### Films with (11-20) faces that contain carbon: mean nearest-neighbour distance and electron affinity

Calculated values of mean nearest-neighbour distance and electron affinity are given for 16 films with (11-20) faces that contain carbon. All calculations were carried out in GPAW at the PBE level.

| crystal | crystal structure | film | mean nearest-neighbour distance (Å) | electron affinity (eV) |
|---|---|---|---|---|
| Cs2PtC2(11-20) | P-3m1 | 5.8 Å | 2.16 | 0.675 |
| Rb2PtC2(11-20) | P-3m1 | 11.0 Å | 2.10 | 1.337 |
| Al2CS(11-20) | P3m1 | 6.9 Å | 2.00 | 3.382 |
| Na2PtC2(11-20) | P-3m1 | 6.8 Å | 1.92 | 3.579 |
| HfSiC2(11-20) | R3m | 5.0 Å | 1.94 | 3.624 |
| TaGaC2(11-20) | R3m | 5.2 Å | 1.99 | 3.867 |
| Al4TeC2S(11-20) | – | 7 Å, S at the surface | 2.05 | 4.017 |
| GeSn2C(11-20) | R3m | 7.9 Å | 2.30 | 4.026 |
| Ge3C(11-20) | R3m | 3.7 Å | 2.03 | 4.065 |
| Ge5SnC2(11-20) | – | 7 Å, Sn at the surface | 2.12 | 4.131 |
| Si2GeC(11-20) | R3m | 3.5 Å | 1.94 | 4.168 |
| Si3C(11-20) | R3m | 3.4 Å | 1.92 | 4.222 |
| SiSn2C(11-20) | P3m1 | 7.8 Å | 2.27 | 4.240 |
| Ga2CS(11-20) | R3m | 8.8 Å | 2.08 | 4.283 |
| In2CS(11-20) | R3m | 7.7 Å | 2.26 | 4.382 |
| SiC2(11-20) | P3m1 | 8.8 Å | 1.67 | 4.844 |

Among the listed crystals, the mean nearest-neighbour distance of GeSn2C(11-20) is largest and that of SiC2(11-20) is smallest, with 2.30 Å and 1.67 Å respectively. Within this set of crystals, the electron affinity cannot be inferred from the mean nearest-neighbour distance, since no clear connection between the two is present. The mean nearest-neighbour distance of Rb2PtC2(11-20) is 2.10 Å and that of Ge5SnC2(11-20) is 2.12 Å, so the two are close in this respect. Their electron affinity, however, is 1.337 eV and 4.131 eV respectively.